The density of states near the Fermi level and work function shown below for 11 films with (010) faces were calculated with r2SCAN+rVV10, with every run done in VASP. All calculations start from structures previously relaxed with r2SCAN.

| crystal | crystal structure | film | DOS within 0.2 eV of the Fermi level (states/eV per atom) | work function (eV) |
|---|---|---|---|---|
| NiSi(010) | Pmmn | 8.1 Å | 0.29 | 5.01 |
| PdPtSi2(010) | P2_1/m | 5.3 Å | 0.39 | 4.82 |
| NbW(010) | Cmme | 9.1 Å | 0.79 | 4.79 |
| NiGe(010) | Pnma | 6.9 Å | 0.47 | 4.73 |
| CoPtSiGe(010) | Pmc2_1 | 18.1 Å | 0.29 | 4.72 |
| TiAl2CoNi2(010) | Amm2 | 8.1 Å | 0.72 | 4.67 |
| MoSiGe(010) | Fdd2 | 11.0 Å | 0.56 | 4.38 |
| TiNiGe2(010) | Pmn2_1 | 11.5 Å | 0.51 | 4.12 |
| TiSi(010) | Cmmm | 4.1 Å | 0.41 | 3.65 |
| Zr2NbCN2(010) | Imm2 | 9.1 Å | 0.34 | 2.69 |
| HfTiN2(010) | Pmmn | 6.6 Å | 0.36 | 2.37 |

The work function ranges from 2.37 eV for HfTiN2(010) to 5.01 eV for NiSi(010). Across the table, the work function does not follow the density of states near the Fermi level in any obvious way.